This table lists the formation energy, minimum direct gap and maximum zone-centre phonon frequency without LO shift of 7 crystals that contain sodium. All values were calculated with PBEsol in VASP.

```
crystal    structure  formation energy (eV/atom)  minimum direct gap (eV)  max. phonon at Γ, no LO shift (cm⁻¹)
NaPTeSe          R3m                     −0.3190                      1.0                                301.90
NaMgCuTe2      P-4m2                     −0.4311                      1.0                                286.35
NaAsTeSe         R3m                     −0.4355                      1.2                                210.23
NaHfCuN2       P-4m2                     −0.6861                      0.9                                517.79
NaTlI2        P4/mmm                     −1.0014                      2.3                                106.99
KNaAgI3         Pmm2                     −1.0756                      2.3                                192.47
Rb2NaBiF6     P4/mmm                     −2.5924                      3.3                                430.96
```

The largest minimum direct gap here is that of Rb2NaBiF6, 3.3 eV, and the smallest is that of NaHfCuN2, 0.9 eV. As a rule, the minimum direct gap is smaller where the formation energy is higher. This is a tendency, not a strict law.

NaPTeSe and NaHfCuN2 are an example where the tendency fails: the formation energy of NaPTeSe is higher (−0.3190 eV/atom against −0.6861 eV/atom), and still its minimum direct gap, 1.0 eV, is larger than the 0.9 eV found for NaHfCuN2. The 3 crystals that contain tellurium have a mean minimum direct gap of 1.1 eV. The others have a mean of 2.2 eV.

These results do not establish that every crystal in the set can be made, and some of them exist only on paper.